Using PET-OMat-S as implemented in UPET 0.3.1, we computed the mean nearest-neighbour distance and density of 6 crystals of three elements, and the table shows them side by side.

```
crystal	mean nearest-neighbour distance (Å)	density (g/cm³)
Al2CuPt (P4/mmm)	2.6316	9.21
CrFeAs4 (P2/m)	2.3979	6.98
ZrSiO4 (I-4m2)	1.8467	4.34
V2CrRh5 (Imm2)	2.6222	10.21
TaVS5 (Pm)	2.3093	4.14
CdZnS2 (P-4m2)	2.4242	4.36
```

Of all the crystals listed, Al2CuPt has the largest mean nearest-neighbour distance (2.6316 Å) and ZrSiO4 the smallest mean nearest-neighbour distance (1.8467 Å). Where the density is higher, the mean nearest-neighbour distance is usually larger too. One pair that goes against it is CrFeAs4 and CdZnS2. Although CrFeAs4 has the higher density, 6.98 g/cm³ compared with 4.36 g/cm³, its mean nearest-neighbour distance of 2.3979 Å is smaller than the 2.4242 Å of CdZnS2. The density of ZrSiO4 is 4.34 g/cm³, almost that of CdZnS2, 4.36 g/cm³. Their mean nearest-neighbour distances, 1.8467 Å and 2.4242 Å, are clearly apart.